For each of 7 films with (0001) faces, we calculated the mean nearest-neighbour distance and surface energy with SevenNet-0, using SevenNet 0.13.0.

```json
[
  {"crystal": "LiTaO3(0001)", "crystal structure": "R-3", "film": "4.8 Å", "mean nearest-neighbour distance (Å)": 1.965, "surface energy (J/m²)": 0.257},
  {"crystal": "ZnSnO3(0001)", "crystal structure": "R-3", "film": "14.3 Å", "mean nearest-neighbour distance (Å)": 2.020, "surface energy (J/m²)": 0.318},
  {"crystal": "Sr3CrN3(0001)", "crystal structure": "P6_3/m", "film": "10.5 Å", "mean nearest-neighbour distance (Å)": 2.106, "surface energy (J/m²)": 0.331},
  {"crystal": "ScCd3(0001)", "crystal structure": "P6_3/mmc", "film": "7.4 Å", "mean nearest-neighbour distance (Å)": 3.071, "surface energy (J/m²)": 0.666},
  {"crystal": "La2O3(0001)", "crystal structure": "P-3m1", "film": "18.5 Å", "mean nearest-neighbour distance (Å)": 2.436, "surface energy (J/m²)": 0.671},
  {"crystal": "Au(0001)", "crystal structure": "hcp", "film": "7.3 Å", "mean nearest-neighbour distance (Å)": 2.939, "surface energy (J/m²)": 0.701},
  {"crystal": "Ag(0001)", "crystal structure": "hcp", "film": "11.8 Å", "mean nearest-neighbour distance (Å)": 2.936, "surface energy (J/m²)": 0.723}
]
```

The highest surface energy in the table, 0.723 J/m², is found for Ag(0001). At the other end, LiTaO3(0001) has the lowest surface energy, 0.257 J/m². In this set, a larger mean nearest-neighbour distance generally comes with a higher surface energy, although the relation is not strict.

The trend has exceptions. ScCd3(0001) has a larger mean nearest-neighbour distance than Ag(0001) (3.071 Å against 2.936 Å), yet its surface energy, 0.666 J/m², is lower than that of Ag(0001), 0.723 J/m². Among the crystals that contain oxygen, 3 in number, the mean surface energy is 0.415 J/m², against 0.605 J/m² among the others.